Calculated volume per atom, minimum direct gap and density for crystals of two elements

Below are the volume per atom, minimum direct gap and density of 9 crystals of two elements. Every value was computed with PBE+D3+SOC using SIESTA 5.4.2.

| crystal | structure | volume per atom (Å³) | minimum direct gap (eV) | density (g/cm³) |
|---|---|---|---|---|
| TeI2 | rutile | 45.861 | 0.19 | 4.60 |
| AlSb | zinc blende | 29.894 | 1.30 | 4.13 |
| AlAs | zinc blende | 23.378 | 1.95 | 3.62 |
| CdI2 | P6_3mc | 36.281 | 2.17 | 5.59 |
| K2Se | antifluorite | 37.812 | 2.25 | 2.30 |
| CdBr2 | P6_3mc | 29.130 | 2.77 | 5.17 |
| AlP | zinc blende | 20.749 | 3.38 | 2.32 |
| CdCl2 | P6_3mc | 25.089 | 3.60 | 4.04 |
| AlN | zinc blende | 10.565 | 4.23 | 3.22 |

AlN has the largest minimum direct gap in the table, at 4.23 eV, while TeI2 has the smallest minimum direct gap, at 0.19 eV. There is a general tendency here: where the volume per atom is larger, the minimum direct gap is usually smaller.

This does not hold for K2Se and AlSb. The volume per atom of K2Se is larger (37.812 Å³ against 29.894 Å³), but its minimum direct gap of 2.25 eV is larger than the 1.30 eV of AlSb. CdBr2 and AlAs go against the tendency as well. With 29.130 Å³, CdBr2 has the larger volume per atom (the figure for AlAs is 23.378 Å³), but at 2.77 eV its minimum direct gap is larger than that of AlAs, 1.95 eV. The series AlN 4.23 eV, AlP 3.38 eV, AlAs 1.95 eV, AlSb 1.30 eV changes a single element down a group, and the minimum direct gap falls with each step.